We calculated band gaps for 10 crystals that contain indium. The method was PBEsol, and the program was GPAW 26.7.0. Structure relaxation was done separately, with PBE. Unlike the other columns, the mean atomic mass follows from the formula and was not calculated. The band gaps here come from PBEsol. They are usually smaller than measured values.

| crystal | structure | band gap (eV) | mean atomic mass (u) |
|---|---|---|---|
| Al3Ga4InO12 | P-3m1 | 2.105 | 33.3 |
| Sc3InO6 | R3 | 3.745 | 34.6 |
| In2AsPO8 | C2 | 2.147 | 38.6 |
| Al2InP2N | I-4m2 | 0.196 | 40.8 |
| ScInO3 | R32 | 2.669 | 41.6 |
| InBPN | R3m | 0.000 | 42.7 |
| Ba2NbInO6 | P4/mmm | 0.183 | 57.8 |
| AlGa2InSb4 | Pmm2 | 0.000 | 96.0 |
| InCuSn | P3m1 | 0.000 | 99.0 |
| Ta2InC | P6_3/mmc | 0.000 | 122.2 |

Averaged over the 5 crystals that contain oxygen, the band gap is 2.170 eV. The remaining crystals give 0.039 eV. As a tendency, a larger band gap goes with a lower mean atomic mass. ScInO3 and Al3Ga4InO12 go against the tendency. The band gap is larger for ScInO3, at 2.669 eV against 2.105 eV. Its mean atomic mass is still higher, at 41.6 u against 33.3 u.